Calculations with PBEsol in VASP provide the maximum zone-centre phonon frequency without LO shift, elastic constant C13, elastic constant C12 and Young's modulus of 10 crystals of three elements, which are set out in the table below.

```
crystal            max. phonon at Γ, no LO shift (cm⁻¹)  C13 (GPa)  C12 (GPa)  Young's modulus (GPa)
TaWN (P4/nmm)                                     604.1     209.94        233                  479.8
AlWN2 (P3m1)                                      770.6     163.37        160                  272.3
HfSi4C5 (I-4)                                     802.7     151.81        132                  270.4
FeCoNi (I4mm)                                     276.6     164.13        116                  213.4
Ti2Al3Co (P4mm)                                   380.8     114.44         85                  122.6
YZnPt (I4mm)                                      217.5     104.40         94                   81.6
LiScO2 (P4_12_12)                                 693.0      58.70         68                   54.1
Ca4PdSe6 (R-3c)                                   236.2      22.68         33                   33.6
MgSn2Br6 (P-31m)                                  201.1      28.47         26                   29.3
HfSnTe4 (I-4)                                     190.7      13.42         10                   17.0
```

Within this set, TaWN has the highest Young's modulus, at 479.8 GPa, whereas HfSnTe4 has the lowest Young's modulus, at 17.0 GPa. As a rough tendency, rather than a strict rule, the elastic constant C12 is higher for those crystals whose Young's modulus is higher. The comparison between Ti2Al3Co and YZnPt does not fit this picture. The Young's modulus of Ti2Al3Co is 122.6 GPa, higher than the 81.6 GPa of YZnPt, but the elastic constant C12 of Ti2Al3Co is lower, at 85 GPa compared with 94 GPa.